A table of outward shift of the neighbours, defect formation energy and maximum shift of a host atom for point defects in crystals that contain sodium

For 7 point defects in crystals that contain sodium, the outward shift of the neighbours, defect formation energy and maximum shift of a host atom were calculated with MACE-MPA-0+D3(BJ). The calculations were done in MACE. The table shows the results.

```
crystal     crystal structure                                                defect  mean outward shift of neighbours (Å)  defect formation energy (eV)  max. shift of a host atom (Å)
Na3BrCl2               I4/mmm  Na vacancy (next to 4 Br and 2 Cl), cell of 29 atoms                                 0.053                          3.88                           0.13
NaCdSb                   Pnma                   Cd-on-Na antisite, cell of 24 atoms                                 0.002                          1.34                           0.12
NaLiTaNbO6                 R3                   Li-on-Na antisite, cell of 40 atoms                                -0.088                         -0.27                           0.16
NaS                     P-62m             S vacancy (site 2 of 2), cell of 35 atoms                                -0.190                          0.99                           0.27
Na2SO4                   Fddd                           S vacancy, cell of 27 atoms                                -0.195                         14.76                           0.20
Na2Zn3Te4               P-43m            Na vacancy (site 1 of 2), cell of 35 atoms                                -0.275                          1.10                           0.28
Na3BN2                 P2_1/c                           B vacancy, cell of 23 atoms                                -0.668                          4.47                           1.19
```

The largest maximum shift of a host atom in the table belongs to the B vacancy in Na3BN2 (1.19 Å). The smallest maximum shift of a host atom belongs to the Cd-on-Na antisite in NaCdSb (0.12 Å). Most crystals with a larger outward shift of the neighbours show a smaller maximum shift of a host atom. This does not have to hold for every pair. The trend does not hold for the Na vacancy in Na3BrCl2 and the Cd-on-Na antisite in NaCdSb. The Na vacancy in Na3BrCl2 has an outward shift of the neighbours of 0.053 Å, while the Cd-on-Na antisite in NaCdSb has 0.002 Å. However, the Na vacancy in Na3BrCl2 has a maximum shift of a host atom of 0.13 Å, which is larger than the 0.12 Å of the Cd-on-Na antisite in NaCdSb.